Calculated Fermi velocity and net spin moment per atom of crystals that contain cobalt

Here we consider 13 crystals that contain cobalt and report their Fermi velocity and net spin moment per atom, which were calculated at the PBE level with FLEUR MaX-R8.1. Structural relaxation had been carried out beforehand with PBEsol, and these structures were used without change. Unlike the other columns, the mean atomic mass is fixed by the formula and needs no calculation.

| crystal | structure | mean atomic mass (u) | mean Fermi velocity (×10⁵ m/s) | net moment per atom (μB) |
|---|---|---|---|---|
| CoNi2Rh | Heusler | 70 | 1.837 | 0.93 |
| FeCo | I4_1/amd | 57 | 2.547 | 2.00 |
| FeCo2Ni | P-6m2 | 58 | 2.575 | 1.53 |
| CoAu3 | Cu3Au type | 162 | 2.685 | 0.43 |
| FeCo2Si | Heusler | 50 | 2.831 | 1.32 |
| Co2NiRh | R-3m | 70 | 2.942 | 1.16 |
| Fe2CoRh | P4/mmm | 68 | 2.966 | 2.14 |
| FeCoNi2 | R-3m | 58 | 3.086 | 1.34 |
| FeCoAuPd | Pmmm | 105 | 3.174 | 1.28 |
| Co2Ir | CdI2 type | 103 | 3.209 | 1.14 |
| CoPt | Pmma | 127 | 3.211 | 1.15 |
| Mn2CoRh | Heusler | 68 | 3.342 | 2.01 |
| CoRhIr2 | C2/m | 137 | 4.000 | 0.47 |

In terms of net spin moment per atom, the table spans from CoAu3, at 0.43 μB, up to Fe2CoRh, at 2.14 μB. On the whole, the net spin moment per atom is smaller where the mean atomic mass is higher, although the trend is not strict. Not every pair follows this pattern. Although Fe2CoRh has a higher mean atomic mass than FeCo2Si, 68 u versus 50 u, its net spin moment per atom of 2.14 μB is larger than that of FeCo2Si, which is 1.32 μB. For the 6 entries that contain iron, the mean net spin moment per atom comes to 1.60 μB. The other entries average 1.04 μB.